# Results for point defects in crystals that contain oxygen: maximum gap near the Fermi level and maximum atomic spin moment

This table holds the calculated maximum gap near the Fermi level and maximum atomic spin moment of 15 point defects in crystals that contain oxygen. The calculations were done in CP2K at the PBE+D3(BJ) level. For the geometry, we used structures that had already been relaxed with PBEsol.

```
crystal,crystal structure,defect,max. gap near the Fermi level (eV),max. spin moment of an atom (μB)
KLaO2,R-3m,"K vacancy, cell of 27 atoms",3.993,0.12
AlGa2InO6,R3,"Cd-doped, cell of 40 atoms",2.477,0.12
SiO2,Fddd,"Si vacancy, cell of 35 atoms",3.761,0.95
AlAsN2O,Cc,"Hg-doped, cell of 30 atoms",2.401,0.40
GeC3O8,C2,6.25% N,3.294,0.86
Sn3PbO4,–,"Sn vacancy (site 1 of 2), sheet, cell of 31 atoms",2.193,0.43
Mg2SiO4,P-3m1,3.12% N,2.997,0.85
LuAl3O6,R3,"Hg-doped, cell of 40 atoms",3.504,0.16
Al2O3,R-3c,"Ge-doped, cell of 40 atoms",3.417,0.78
CsAgO,I4/mmm,8.33% Pb,1.121,0.70
Ga2O3,C2/m,8.33% Hg,1.448,0.19
AlGaO3,Cc,"N-doped, cell of 40 atoms",2.111,0.94
CdSeO3,Pnma,25% Sb,2.016,0.41
SiGeO4,C2,"Sb-doped, cell of 36 atoms",1.886,0.47
MgO,rock salt,"F interstitial, cell of 33 atoms",2.675,0.74
```

The maximum gap near the Fermi level is largest for the K vacancy in KLaO2 (3.993 eV) and smallest for CsAgO with 8.33% Pb (1.121 eV). There is no clear connection between the maximum atomic spin moment and the maximum gap near the Fermi level of these crystals. Splitting the table helps here: the 3 crystals that contain gallium have an average maximum gap near the Fermi level of 2.012 eV, the other crystals one of 2.772 eV. A similar maximum atomic spin moment does not guarantee a similar maximum gap near the Fermi level. The Si vacancy in SiO2 and N-doped AlGaO3 have 0.95 μB and 0.94 μB, but 3.761 eV and 2.111 eV.